Films with (11-20) faces compared by ionisation energy and band gap

We calculated the ionisation energy and band gap of 9 films with (11-20) faces. The method was HSE06, and the runs were done in VASP. The atoms were not relaxed in these runs. That step had been done before, with PBEsol.

```
crystal             crystal structure                   film  ionisation energy (eV)  band gap (eV)
B2PN(11-20)                       R3m                  7.2 Å                     5.5           1.05
GaCuTeS(11-20)                    R3m                  6.0 Å                     5.6           1.09
MgGeN2(11-20)                    P3m1                  6.4 Å                     5.9           2.25
AlInAs2(11-20)                    R3m                  4.2 Å                     5.8           2.40
Y2Al5In3N10(11-20)                  –  8 Å, Y at the surface                     4.3           2.41
Zn3Cd2SeS4(11-20)                 R3m                  7.9 Å                     6.6           3.00
Zn2TeSe(11-20)                   P3m1                  6.2 Å                     6.2           3.01
BN(11-20)                    wurtzite                  8.9 Å                     7.5           5.27
CsRbTiF6(11-20)                  P3m1                 12.1 Å                     9.4           6.63
```

The ionisation energy and the band gap tend to move together. A higher ionisation energy usually comes with a larger band gap. There can be exceptions. Compare GaCuTeS(11-20) with Y2Al5In3N10(11-20). The ionisation energy is 5.6 eV for GaCuTeS(11-20) and 4.3 eV for Y2Al5In3N10(11-20). The band gap is 1.09 eV for GaCuTeS(11-20) and 2.41 eV for Y2Al5In3N10(11-20). So here the trend breaks, since the band gap of GaCuTeS(11-20) is smaller. CsRbTiF6(11-20) has the largest band gap here, 6.63 eV. B2PN(11-20) has the smallest, 1.05 eV.